The maximum atomic spin moment, substitution energy and gap between filled and empty levels of selenium-doped crystals, as calculated

For 6 selenium-doped crystals, I calculated the maximum atomic spin moment, substitution energy and gap between filled and empty levels with r2SCAN in VASP, and the results are in the table below.

```
crystal	crystal structure	defect	max. spin moment of an atom (μB)	substitution energy (eV)	gap between filled and empty levels (eV)
CaCl2	Pnnm	Se-doped, cell of 24 atoms	0.527	3.075	1.32
Cs2IF	P4/mbm	Se-doped, cell of 32 atoms	0.491	2.230	1.14
BN	wurtzite	Se-doped, cell of 48 atoms	0.346	14.929	0.00
MgCN2	R-3m	Se-doped, cell of 64 atoms	0.306	5.532	0.00
ZnAl2O4	spinel	Se-doped, cell of 56 atoms	0.426	10.868	0.00
ScAlN2	P3m1	Se-doped, cell of 36 atoms	0.133	3.860	0.00
```

Broadly speaking, a crystal with a larger gap between filled and empty levels has a lower substitution energy, but the pattern is not strict. Against this, Se-doped CaCl2 has a larger gap between filled and empty levels than Se-doped Cs2IF (1.32 eV against 1.14 eV), while its substitution energy is higher: 3.075 eV against 2.230 eV. The highest substitution energy belongs to Se-doped BN (14.929 eV), while Se-doped Cs2IF has the lowest (2.230 eV).